# Computed values for point defects in crystals that contain tantalum: change in volume per atom, gap between filled and empty levels and distance to the site's neighbours

For 7 point defects in crystals that contain tantalum, the change in volume per atom, gap between filled and empty levels and distance to the site's neighbours were calculated with HISS, using the unnamed code, and are collected in the table below.

| crystal | crystal structure | defect | change in volume (%) | gap between filled and empty levels (eV) | mean distance to neighbours (Å) |
|---|---|---|---|---|---|
| Ta2O5 | Cmmm | 5% Se | 2.003 | 3.0 | 2.575 |
| Ba2LaTaO6 | R-3 | P-doped, cell of 30 atoms | 3.959 | 1.2 | 2.572 |
| GdTaO4 | C2/c | Cl-doped, cell of 24 atoms | 5.706 | 2.4 | 2.421 |
| YTaO4 | P2/c | Sc-doped, cell of 24 atoms | 0.295 | 6.8 | 2.369 |
| Ta2VO6 | P4_2/mnm | S-doped, cell of 36 atoms | 2.845 | 2.2 | 2.313 |
| TaGaO4 | P2/c | P-doped, cell of 24 atoms | 6.425 | 1.6 | 2.125 |
| SrTa2O6 | P4/mmm | Nb-doped, cell of 36 atoms | -0.063 | 4.3 | 1.973 |

Crystals with a larger gap between filled and empty levels tend to have a smaller change in volume per atom, though not without exception. An exception can be seen in Cl-doped GdTaO4 and P-doped Ba2LaTaO6. With a gap between filled and empty levels of 2.4 eV against 1.2 eV, Cl-doped GdTaO4 has the larger gap between filled and empty levels, and still its change in volume per atom is larger: 5.706 % against 3.959 % for P-doped Ba2LaTaO6. With 6.8 eV, the gap between filled and empty levels of Sc-doped YTaO4 is the largest in the table. The gap between filled and empty levels of P-doped Ba2LaTaO6, 1.2 eV, is the smallest.